For 6 crystals of the NiAs type that contain lead, we calculated the elastic constant C11, lattice parameter c and density with r2SCAN, using the unnamed plane-wave code, and the results are collected in the table below.

```
crystal  C11 (GPa)  c (Å)  density (g/cm³)
SiPb          69.0  7.328              7.8
AuPb          80.2  5.659             13.2
PdPb         108.5  5.571             11.8
PtPb         137.4  5.517             15.0
RhPb         151.2  5.811             12.5
IrPb         175.1  5.657             15.8
```

Of all the entries, IrPb reaches the highest elastic constant C11, 175.1 GPa, whereas SiPb shows the lowest, 69.0 GPa. The density and the elastic constant C11 largely move together, so a higher density mostly comes with a higher elastic constant C11. Compare AuPb with PdPb. The density is higher for AuPb (13.2 g/cm³ against 11.8 g/cm³), but the elastic constant C11 of AuPb is lower (80.2 GPa against 108.5 GPa).